Listed here are 9 films that contain zirconium together with their surface energy, work function and mean nearest-neighbour distance, each obtained from a PBEsol calculation in Quantum ESPRESSO.

| crystal | crystal structure | film | surface energy (J/m²) | work function (eV) | mean nearest-neighbour distance (Å) |
|---|---|---|---|---|---|
| ZrRuN2(11-20) | R-3m | 4.9 Å | 3.191 | 4.087 | 2.12 |
| ZrTi2CN2(11-20) | P3m1 | 7.7 Å | 3.029 | 3.179 | 2.06 |
| ZrMoP2(11-20) | P-6m2 | 9.9 Å | 2.320 | 4.006 | 2.45 |
| ZrNbP(001) | Pnma | 12.4 Å | 2.282 | 4.031 | 2.57 |
| ZrNb3(010) | Cmmm | 12.0 Å | 1.980 | 4.339 | 2.81 |
| ZrAl3(100) | I4/mmm | 6.0 Å | 1.888 | 4.345 | 2.82 |
| ZrC(001) | rock salt | 14.0 Å | 1.824 | 4.053 | 2.29 |
| ZrTiNbN3(010) | Imm2 | 6.6 Å | 1.517 | 2.729 | 2.11 |
| ZrCrN2(110) | P4/mmm | 4.4 Å | 1.322 | 2.764 | 2.04 |

There is a broad tendency for the mean nearest-neighbour distance to follow the work function, so that a larger work function mostly comes with a larger mean nearest-neighbour distance. Compare ZrRuN2(11-20) with ZrMoP2(11-20). The former has the larger work function, 4.087 eV against 4.006 eV, but its mean nearest-neighbour distance is smaller, 2.12 Å against 2.45 Å.